**Worked example: maximum gap near the Fermi level and maximum atomic spin moment for yttrium vacancies**

Below are 15 yttrium vacancies. Their maximum gap near the Fermi level and maximum atomic spin moment were computed at the PBEsol level with VASP.

| crystal | crystal structure | defect | max. gap near the Fermi level (eV) | max. spin moment of an atom (μB) |
|---|---|---|---|---|
| Y2ScAlN4 | P-42m | Y vacancy, cell of 31 atoms | 0.86 | 0.370 |
| Y2Se2S | P-6m2 | Y vacancy (6-fold site), −1% biaxial strain in the (0001) plane, cell of 34 atoms | 0.84 | 0.091 |
| YAl2GaN4 | P-42m | Y vacancy, cell of 31 atoms | 1.23 | 0.437 |
| YPO4 | I4_1/amd | Y vacancy, cell of 35 atoms | 5.76 | 0.305 |
| YScO3 | C2/m | Y vacancy, cell of 29 atoms | 3.38 | 0.522 |
| Y2ScAlO6 | R-3 | Y vacancy, cell of 39 atoms | 4.44 | 0.331 |
| Y2TeO6 | R-3 | Y vacancy, cell of 35 atoms | 2.52 | 0.474 |
| YAlO3 | Imma | Y vacancy, cell of 39 atoms | 4.51 | 0.427 |
| YGaN2 | P-4m2 | Y vacancy, cell of 31 atoms | 0.23 | 0.411 |
| Y2TaNbO8 | C2 | Y vacancy (site 1 of 2), cell of 23 atoms | 3.45 | 0.404 |
| YInN2 | R-3m | Y vacancy, cell of 27 atoms | 1.58 | 0.223 |
| Y2O3 | P6/mmm | Y vacancy, cell of 29 atoms | 2.58 | 0.167 |
| Y2GaN3 | P3m1 | Y vacancy (site 2 of 2), cell of 23 atoms | 0.24 | 0.456 |
| Y2VGaO7 | Cm | Y vacancy, cell of 32 atoms | 1.97 | 0.560 |
| La2LuY3O9 | P3m1 | Y vacancy (site 3 of 3), cell of 44 atoms | 3.99 | 0.213 |

Plotting the maximum gap near the Fermi level against the maximum atomic spin moment would give a scattered picture. In this table the two show no clear connection. Compare the Y vacancy in YGaN2 and the Y vacancy in Y2TaNbO8. Their maximum atomic spin moments are nearly equal, 0.411 μB and 0.404 μB. Their maximum gaps near the Fermi level differ clearly, 0.23 eV against 3.45 eV. Of all the crystals, the Y vacancy in Y2VGaO7 has the largest maximum atomic spin moment, with 0.560 μB. At the other end stands the Y vacancy in Y2Se2S, with 0.091 μB.